Below are mean nearest-neighbour distance, surface energy and work function of 6 films with (010) faces. All values come from LDA calculations run in SIESTA 5.4.2.

| crystal | crystal structure | film | mean nearest-neighbour distance (Å) | surface energy (J/m²) | work function (eV) |
|---|---|---|---|---|---|
| Hf4ZnSn(010) | C2/m | 3.6 Å | 2.7942 | 2.19 | 3.39 |
| TiAl2(010) | Cmmm | 18.1 Å | 2.6852 | 1.92 | 4.21 |
| Pd3Ir(010) | P2_1/m | 5.8 Å | 2.6120 | 2.67 | 5.40 |
| Ga(010) | Cmce | 11.5 Å | 2.5640 | 1.16 | 4.60 |
| PdSi(010) | Pnma | 6.9 Å | 2.3666 | 1.84 | 4.79 |
| Hf4CN(010) | Cmmm | 7.6 Å | 2.1934 | 2.64 | 3.00 |

Across these entries the work function and the surface energy vary without a clear pattern between them. The work function is largest for Pd3Ir(010) and smallest for Hf4CN(010), at 5.40 eV and 3.00 eV.